**Calculated mean nearest-neighbour distance, net spin moment per atom and surface energy of films with (001) faces**

The table lists the mean nearest-neighbour distance, net spin moment per atom and surface energy of 7 films with (001) faces, all calculated with PBEsol in the unnamed plane-wave code.

| crystal | crystal structure | film | mean nearest-neighbour distance (Å) | net moment per atom (μB) | surface energy (J/m²) |
|---|---|---|---|---|---|
| NbNiO4(001) | P2/c | 9.9 Å | 1.86 | 0.17 | 1.090 |
| Nb2Cu3O8(001) | P-1 | 11.5 Å | 1.88 | 0.22 | 0.919 |
| CrB(001) | Cmcm | 11.6 Å | 1.94 | 0.15 | 4.331 |
| Na2LiNi3O6(001) | P-1 | 6.2 Å | 1.97 | 0.25 | 0.502 |
| SrNiO2(001) | Cmcm | 7.4 Å | 2.00 | 0.25 | 1.032 |
| FeGe(001) | P2_13 | 9.2 Å | 2.36 | 0.68 | 1.733 |
| CoCu3(001) | C2/c | 3.5 Å | 2.36 | 0.46 | 2.091 |

Among these crystals, FeGe(001) has the largest net spin moment per atom, at 0.68 μB, while CrB(001) has the smallest, at 0.15 μB. Where the mean nearest-neighbour distance is larger, the net spin moment per atom is usually larger too.

With a mean nearest-neighbour distance of 1.94 Å, CrB(001) exceeds NbNiO4(001) (1.86 Å) in this respect, yet the net spin moment per atom of CrB(001), 0.15 μB, is smaller than that of NbNiO4(001), 0.17 μB. Of the entries, 4 contain oxygen, and their mean net spin moment per atom is 0.22 μB, compared with 0.43 μB for the remaining crystals.